The table below collects the band gaps for 9 crystals of space group Amm2 that contain oxygen, computed with LDA in Quantum ESPRESSO. Keep in mind that the mean atomic mass is not an output of the calculations, because the formula fixes it.

| crystal | mean atomic mass (u) | band gap (eV) |
|---|---|---|
| SnPbO3 | 75 | 1.35 |
| YAgS2O8 | 32 | 2.77 |
| Sr2HfTiO6 | 50 | 2.59 |
| BaSrHf2O6 | 68 | 3.69 |
| TiWO5 | 45 | 0.00 |
| YCuS2O8 | 29 | 2.15 |
| Sr2LaNbO6 | 50 | 1.84 |
| Hf3TiO8 | 59 | 2.76 |
| YAuS2O8 | 40 | 1.57 |

Knowing the band gap of one of these crystals wouldn't let us guess its mean atomic mass with any confidence. The 3 crystals that contain hafnium have a mean band gap of 3.01 eV, and the rest a mean of 1.61 eV. In band gap, YAgS2O8 and Hf3TiO8 are almost level, 2.77 eV against 2.76 eV. In mean atomic mass they are clearly apart, 32 u against 59 u.

Measured band gaps are usually larger than those calculated with LDA.